Calculated mean nearest-neighbour distance and Debye temperature of crystals that contain oxygen

The table below covers 11 crystals that contain oxygen. For each one it gives the mean nearest-neighbour distance and Debye temperature as I computed them with rigid-ion Morse in LAMMPS.

```
crystal	mean nearest-neighbour distance (Å)	elastic Debye temperature (K)
Mg3ZnSiGeO8 (P3m1)	1.775	416.4
Mg4SiGe2SnO12 (P1)	1.812	526.5
ZrGeO4 (P2_1/c)	1.911	729.8
ScAlO3 (Imma)	1.937	747.8
ZrTi3O8 (Cmmm)	1.968	794.1
TiSnO4 (Cmmm)	1.971	691.4
BaGeO3 (cubic perovskite)	2.120	530.5
BaSrZrTiO6 (P4_2/mmc)	2.162	552.2
Ba2SrSn3O9 (Cmmm)	2.219	502.2
BaSrZrSnO6 (F-43m)	2.227	536.2
BaCa3O4 (C2/m)	2.404	452.0
```

- I get the highest Debye temperature for ZrTi3O8, 794.1 K, and the lowest Debye temperature for Mg3ZnSiGeO8, 416.4 K.
- I can't see any clear relation between the Debye temperature and the mean nearest-neighbour distance in this table.
- The 5 crystals that contain barium have a mean Debye temperature of 514.6 K, the others one of 651.0 K.